# Change in volume per atom and distance to the site's neighbours for point defects in crystals that contain tantalum

The data set covers 7 point defects in crystals that contain tantalum. Their change in volume per atom and distance to the site's neighbours are computed values, from CHGNet 0.3.0 calculations run in the chgnet package.

| crystal | crystal structure | defect | change in volume (%) | mean distance to neighbours (Å) |
|---|---|---|---|---|
| TaSi4C5 | P3m1 | As-doped, cell of 40 atoms | 3.855 | 2.376 |
| Ta3CN2 | Amm2 | 8.33% Bi | 3.144 | 2.484 |
| Li7TaO6 | R3 | 8.33% N | 1.082 | 2.062 |
| TaNO | P2_1/c | Mo-doped, cell of 24 atoms | 0.029 | 2.111 |
| Ta2O5 | Pmmn | 25% Pt | -0.387 | 1.996 |
| TaCr2 | cubic Laves | 12.5% Ti | -0.652 | 2.887 |
| TaC | rock salt | V-doped, cell of 32 atoms | -1.014 | 2.202 |

At 2.887 Å, the distance to the site's neighbours of TaCr2 with 12.5% Ti is the largest in the table, whereas that of Ta2O5 with 25% Pt, at 1.996 Å, is the smallest. There is no discernible trend connecting distance to the site's neighbours with change in volume per atom in this set. Of the crystals in the table, 3 contain oxygen. Their mean distance to the site's neighbours is 2.056 Å, whereas the others average 2.487 Å.